Here 17 point defects in crystals that contain selenium appear with their substitution energy, distance to the site's neighbours and change in volume per atom, each computed with PBE+D3(BJ) using VASP.

```
crystal	crystal structure	defect	substitution energy (eV)	mean distance to neighbours (Å)	change in volume (%)
TaNbSeS3	P3m1	Sc-doped, cell of 24 atoms	-0.5	2.542	1.42
TiSeS	P3m1	Bi-doped, cell of 36 atoms	1.5	2.968	1.14
ZnSnSe2	R3m	Br-doped, cell of 28 atoms	0.6	2.930	1.08
Hf3TiSe8	P2/m	Br-doped, cell of 24 atoms	-0.4	2.767	0.54
TiMoSe3S	P3m1	Sb-doped, cell of 24 atoms	1.4	2.918	0.48
ScSbTe2Se	R3m	I-doped, cell of 35 atoms	-0.4	2.955	0.42
Ga2In2Se3S	P3m1	Hg-doped, cell of 32 atoms	1.4	2.635	0.21
W2Se3S	P3m1	As-doped, cell of 24 atoms	1.9	2.534	0.06
Hf2TeSe3	P3m1	Sb-doped, cell of 24 atoms	2.4	2.887	0.06
HfPtSe2S2	Pm	Sb-doped, cell of 24 atoms	1.3	2.935	-0.01
NbWTe2Se2	P3m1	Mo-doped, cell of 24 atoms	-0.5	2.641	-0.09
PtTeSe	P3m1	Sb-doped, cell of 27 atoms	-0.1	2.664	-0.14
Pt2TeSe2S	Pm	Sb-doped, cell of 24 atoms	-0.1	2.666	-0.41
TaMoSe2S2	P3m1	As-doped, −1.5% biaxial strain in the (0001) plane, cell of 24 atoms	1.9	2.542	-0.95
WMoSe4	P-6m2	V-doped, −1.2% biaxial strain in the (0001) plane, cell of 24 atoms	0.1	2.470	-0.97
BiSbTe2Se	R3m	P-doped, cell of 35 atoms	1.4	2.911	-1.21
InSb3Te4Se2	P1	P-doped, cell of 30 atoms	1.2	2.630	-1.49
```

The substitution energy and the change in volume per atom show no clear relation in this table.

Each defect is neutral, and its energy counts the exchanged atoms against the pure elements.